Computed values of minimum optical phonon frequency and formation energy across crystals of space group I4_1/amd

Calculations with PBEsol in VASP were carried out for 9 crystals of space group I4_1/amd. The table gives the resulting minimum optical phonon frequency and formation energy.

```
crystal,min. optical phonon at Γ (cm⁻¹),formation energy (eV/atom)
Li3InN2,-205.19,-0.18
CsReO4,-57.43,-1.86
LuVSe4,-34.22,-0.90
HfTiS4,-31.30,-1.22
HfTiSe4,-30.03,-0.91
HfSnO4,54.10,-2.46
SrCrO4,62.38,-2.47
CdFe2O4,96.22,-1.18
HfTiO4,106.39,-3.31
```

A higher formation energy mostly goes together with a lower minimum optical phonon frequency in this table. The tendency does not hold for HfTiSe4 and CsReO4: with −0.91 eV/atom the formation energy of HfTiSe4 is higher than the −1.86 eV/atom of CsReO4, while the minimum optical phonon frequency of HfTiSe4, −30.03 cm⁻¹, is higher than that of CsReO4, −57.43 cm⁻¹. Among the crystals in the table, 5 contain oxygen. Their mean minimum optical phonon frequency is 52.33 cm⁻¹, while that of the rest is −75.19 cm⁻¹. By convention, imaginary phonon frequencies appear in the table below as negative values, and a structure with such a mode is not stable in this form.